The table lists the electron affinity, ionisation energy and minimum direct gap of 15 films with (001) faces, calculated with HSEsol in VASP 6.6.1. The crystal structures had been relaxed beforehand with a different method, PBEsol.

```
crystal        crystal structure                     film  electron affinity (eV)  ionisation energy (eV)  minimum direct gap (eV)
PbF2(001)             P2_12_12_1                    4.0 Å                     1.3                     7.5                    6.469
SnF2(001)             P2_12_12_1                    8.2 Å                     1.9                     6.5                    5.258
TaInO4(001)                 P2/c                   10.3 Å                     3.6                     7.9                    4.309
HfTiO4(001)                 P2/c                    7.6 Å                     3.3                     7.1                    3.805
ZnO(001)               rock salt                   10.7 Å                     3.8                     6.2                    3.782
Sr2TiO4(001)              I4/mmm                   18.8 Å                     1.6                     5.1                    3.615
MgHfTiO5(001)               C2/m                   10.1 Å                     3.5                     6.8                    3.559
BaH2(001)                   Pnma                   11.6 Å                     0.9                     4.3                    3.429
K2In3I5(001)                   –   12 Å, K at the surface                     2.2                     4.8                    2.613
In3Tl2I5(001)                  –  12 Å, Tl at the surface                     3.4                     5.4                    2.104
InI(001)                       –  12 Å, In at the surface                     3.6                     5.5                    1.954
In3Au2I5(001)                  –  12 Å, Au at the surface                     4.3                     6.0                    1.773
PbS(001)               rock salt                   14.7 Å                     3.5                     4.6                    1.161
PbTe(001)              rock salt                   16.1 Å                     3.8                     4.9                    1.142
SnTe(001)              rock salt                   15.7 Å                     3.8                     4.3                    0.496
```

Separating the 5 crystals that contain oxygen from the rest gives mean ionisation energy values of 6.6 eV and 5.4 eV, respectively. A higher ionisation energy generally goes with a larger minimum direct gap, although not in every case. The tendency does not hold for In3Au2I5(001) and BaH2(001). Although In3Au2I5(001) has a higher ionisation energy, 6.0 eV compared with 4.3 eV, its minimum direct gap of 1.773 eV is smaller than the 3.429 eV of BaH2(001).